Shown below are 14 platinum-doped crystals with their substitution energy, change in volume per atom, distance to the site's neighbours and density of states near the Fermi level. All values were calculated with PBE using the unnamed code.

| crystal | crystal structure | defect | substitution energy (eV) | change in volume (%) | mean distance to neighbours (Å) | DOS within 0.4 eV of the Fermi level (states/eV per atom) |
|---|---|---|---|---|---|---|
| CoSi2 | fluorite | Pt-doped, cell of 24 atoms | 0.106 | 2.99 | 2.4754 | 0.32 |
| CaRh2 | cubic Laves | Pt-doped, cell of 24 atoms | -0.992 | 0.32 | 2.7007 | 0.98 |
| MnCuAs | Pnma | Pt-doped, cell of 24 atoms | -0.519 | 1.80 | 2.7911 | 0.61 |
| LaNi2 | cubic Laves | Pt-doped, cell of 24 atoms | -1.309 | 1.50 | 2.6693 | 0.70 |
| HfFe2 | cubic Laves | Pt-doped, cell of 24 atoms | -0.830 | 1.67 | 2.5660 | 0.84 |
| FeNi3 | I4/mmm | Pt-doped, cell of 32 atoms | 0.045 | 1.32 | 2.5600 | 1.03 |
| AlNi | R-3m | Pt-doped, +1.6% biaxial strain in the (0001) plane, cell of 32 atoms | -0.893 | 0.68 | 2.6921 | 0.49 |
| LuCu5 | F-43m | Pt-doped, cell of 24 atoms | -1.168 | 1.49 | 2.5567 | 0.47 |
| VFeB2 | Amm2 | Pt-doped, cell of 28 atoms | 1.306 | 2.45 | 2.2881 | 0.58 |
| In4CuAg | I422 | Pt-doped, cell of 24 atoms | -1.245 | -1.47 | 2.8483 | 0.40 |
| Cu8Ag3AuSn4 | Cm | Pt-doped, cell of 32 atoms | -0.882 | -0.72 | 2.8165 | 0.30 |
| LaCu2Si2 | I4/mmm | Pt-doped, cell of 25 atoms | -1.211 | 0.84 | 2.4562 | 0.31 |
| Ti3Ir | Pm-3n | Pt-doped, cell of 32 atoms | -0.329 | 0.22 | 2.8228 | 1.31 |
| SrPd2As2 | P4/mmm | Pt-doped, cell of 30 atoms | 0.189 | 0.10 | 2.5732 | 0.42 |

Crystals with a larger change in volume per atom tend to have a smaller distance to the site's neighbours. One counterexample is Pt-doped MnCuAs, whose change in volume per atom of 1.80 % is larger than that of Pt-doped LaCu2Si2 (0.84 %), although its distance to the site's neighbours, 2.7911 Å, is larger than the 2.4562 Å of Pt-doped LaCu2Si2.

The defects are neutral, and their energies are for atoms exchanged with the pure elements.